Computed density, Fermi velocity and volume per atom for a set of crystals of two elements

This section turns to 10 crystals of two elements, whose density, Fermi velocity and volume per atom were computed with PBE as implemented in VASP 6.6.1 and are listed in the table that follows. Whereas the other quantities were calculated, the mean atomic mass is obtained directly from the formula of each crystal.

| crystal | density (g/cm³) | mean Fermi velocity (×10⁵ m/s) | mean atomic mass (u) | volume per atom (Å³) |
|---|---|---|---|---|
| BiTe (rock salt) | 8.12 | 11.505 | 168.3 | 34.4 |
| NaHg2 (P6/mmm) | 9.06 | 9.480 | 141.4 | 25.9 |
| Cd2Bi (P6/mmm) | 8.90 | 8.568 | 144.6 | 27.0 |
| TaW2 (CdI2 type) | 18.16 | 7.205 | 182.9 | 16.7 |
| Al3Co (P4/mmm) | 4.09 | 5.761 | 35.0 | 14.2 |
| NiAu3 (Cu3Au type) | 16.62 | 4.368 | 162.4 | 16.2 |
| TiIn2 (I4/mmm) | 7.07 | 3.725 | 92.5 | 21.7 |
| AlPd3 (Cu3Au type) | 9.67 | 3.414 | 86.6 | 14.9 |
| CoMo (CsCl type) | 9.52 | 3.302 | 77.4 | 13.5 |
| MnFe2 (CdI2 type) | 8.25 | 2.803 | 55.5 | 11.2 |

The highest Fermi velocity in the table is found for BiTe, namely 11.505 ×10⁵ m/s, and the lowest for MnFe2, namely 2.803 ×10⁵ m/s. Looking across the table, the volume per atom is mostly larger where the Fermi velocity is higher, even if this does not hold for every pair of crystals. Al3Co runs against this tendency: its Fermi velocity of 5.761 ×10⁵ m/s is higher than that of TiIn2 (3.725 ×10⁵ m/s), yet its volume per atom, 14.2 Å³, is smaller than the 21.7 Å³ found for TiIn2.